**Density and density of states near the Fermi level across crystals of space group Fm-3m that contain gold**

We calculated density and density of states near the Fermi level for 9 crystals of space group Fm-3m that contain gold with r2SCAN, using the unnamed plane-wave code. The table gives the results.

| crystal | density (g/cm³) | DOS within 0.2 eV of the Fermi level (states/eV per atom) |
|---|---|---|
| Cu7Au | 10.812 | 0.30 |
| Au7Pd | 17.955 | 0.27 |
| Au7Sn | 17.093 | 0.28 |
| Li3Au | 5.907 | 0.30 |
| Ca6AuSiN2 | 3.711 | 0.57 |
| AgAu7 | 17.645 | 0.29 |
| Au7Pt | 18.994 | 0.27 |
| InAu6Sn | 15.705 | 0.31 |
| CuAu7 | 17.713 | 0.29 |

A higher density of states near the Fermi level generally goes with a lower density in this set. An exception: the density of states near the Fermi level of InAu6Sn is higher than that of Li3Au (0.31 states/eV per atom against 0.30 states/eV per atom), whereas its density is higher (15.705 g/cm³ against 5.907 g/cm³). The density is highest for Au7Pt, at 18.994 g/cm³, and lowest for Ca6AuSiN2, at 3.711 g/cm³.